Band gap, refractive index and volume per atom of crystals that contain chlorine

For each of 9 crystals that contain chlorine, the band gap, refractive index and volume per atom were calculated with PBEsol in VASP and entered in the table below.

```
crystal        structure  band gap (eV)  long-wavelength refractive index  volume per atom (Å³)
YClO              P4/nmm            4.9                              2.10                16.354
CsLiCl2           P4/nmm            5.2                              1.66                27.429
Li4NCl              R-3m            1.7                              2.03                12.318
Cs2NaLaBr4Cl2     I4/mmm            4.4                              1.73                35.996
AgCl                Cmcm            0.3                              2.44                19.279
Li4I3Cl            Pm-3m            4.1                              2.00                23.741
CsCuCl2           P4/nmm            1.5                              1.93                26.316
K4Cl3F             Pm-3m            4.9                              1.51                28.282
CsClO4          P4_2/nmc            5.7                              1.49                19.712
```

The refractive index and the band gap broadly run against each other: crystals whose refractive index is higher mostly have a smaller band gap. YClO and CsCuCl2 do not fit the pattern. With 2.10, YClO has a higher refractive index than CsCuCl2 with 1.93, yet the band gap of YClO (4.9 eV) is larger than that of CsCuCl2 (1.5 eV). With nearly equal refractive index, 2.03 for Li4NCl and 2.00 for Li4I3Cl, the two crystals differ clearly in band gap: 1.7 eV against 4.1 eV. The 4 crystals that contain caesium have a mean refractive index of 1.70, the remainder one of 2.02. The highest refractive index belongs to AgCl (2.44) and the lowest to CsClO4 (1.49).

Band gaps obtained with PBEsol tend to be smaller than the measured gaps.